**Calculated maximum zone-centre phonon frequency without LO shift and minimum optical phonon frequency of crystals of space group P-6m2**

Calculated values of maximum zone-centre phonon frequency without LO shift and minimum optical phonon frequency follow for 15 crystals of space group P-6m2. Method: PBE. Program: SIESTA. Mean atomic mass is not a calculated result. It follows from the formula.

```
crystal,"max. phonon at Γ, no LO shift (cm⁻¹)",min. optical phonon at Γ (cm⁻¹),mean atomic mass (u)
BaHgBi,100,-38,182
BaPtPb,123,48,180
La2Co2I,258,48,105
Ni2SbAs,268,114,79
Y2MgSe4,303,16,74
AlGaIn2Se6,337,-124,80
TiNbSi2,410,145,49
LiNi6P4,421,122,44
Li6CS,531,89,11
Li6SeC,532,-66,17
VW2N3,549,101,77
TaNbN2,603,178,75
ZrCrN2,607,-126,43
NbVC2,640,201,42
ZnSiN2,703,-237,30
```

Crystals with a higher maximum zone-centre phonon frequency without LO shift mostly have a lower mean atomic mass. Not every pair follows the tendency. ZrCrN2 has a higher maximum zone-centre phonon frequency without LO shift than Li6CS (607 cm⁻¹ and 531 cm⁻¹), but its mean atomic mass is higher (43 u and 11 u).

VW2N3 and TiNbSi2 give one more counter-example. With the higher maximum zone-centre phonon frequency without LO shift of the two, 549 cm⁻¹ against 410 cm⁻¹, VW2N3 still has the higher mean atomic mass: 77 u against 49 u. The 4 crystals that contain nitrogen have a mean maximum zone-centre phonon frequency without LO shift of 616 cm⁻¹. The others average 357 cm⁻¹. The maximum zone-centre phonon frequency without LO shift ranges from 100 cm⁻¹ for BaHgBi to 703 cm⁻¹ for ZnSiN2. Imaginary frequencies are given as negative numbers in the table. One such value is enough to show the structure is unstable in this form.